Crystals of space group P1: calculated formation energy and minimum direct gap

The following table summarizes calculated formation energy and minimum direct gap for 16 crystals of space group P1. The calculations employed PBE as implemented in GPAW.

```
crystal       formation energy (eV/atom)  minimum direct gap (eV)
GeSnTeSe                          -0.231                     0.22
Zn2CdSnO4                         -1.152                     1.13
ScAgTeS                           -0.888                     1.28
GeSnSb4S8                         -0.243                     1.37
HfSi2PbN4O2                       -0.997                     1.51
Si2GePbN4O2                       -0.711                     1.67
Sc2AlIn3N6                        -0.685                     1.68
CdSiGeSnO7                        -1.811                     2.27
HfTiSi2N4O2                       -1.669                     2.48
Mg4Zr2SiSnN8                      -0.959                     2.64
Mg4Hf2SiSnN8                      -0.969                     2.66
HfSiGe2N4O2                       -1.090                     2.88
YInSiGeO7                         -2.380                     3.13
Zr3HfO8                           -3.459                     3.74
ZrTiSi2O8                         -2.908                     4.04
CsSrCl3                           -2.348                     5.19
```

Among the crystals considered, CsSrCl3 has the largest minimum direct gap (5.19 eV), while GeSnTeSe has the smallest (0.22 eV). Crystals with a higher formation energy tend to have a smaller minimum direct gap. One departure from the trend concerns Sc2AlIn3N6 and Zn2CdSnO4: the formation energy of Sc2AlIn3N6 is higher (-0.685 eV/atom versus -1.152 eV/atom), yet its minimum direct gap (1.68 eV) is larger than that of Zn2CdSnO4 (1.13 eV). A comparable exception arises for Mg4Hf2SiSnN8 and CdSiGeSnO7. The higher formation energy belongs to Mg4Hf2SiSnN8 (-0.969 eV/atom, compared with -1.811 eV/atom for CdSiGeSnO7), but the minimum direct gap of Mg4Hf2SiSnN8, 2.66 eV, is larger than that of CdSiGeSnO7, 2.27 eV. Separating the 3 crystals that contain zirconium from the rest gives mean minimum direct gap values of 3.47 eV and 2.11 eV, respectively. With formation energy values of -2.380 eV/atom and -2.348 eV/atom, YInSiGeO7 and CsSrCl3 are nearly matched, yet their minimum direct gap is 3.13 eV and 5.19 eV, respectively.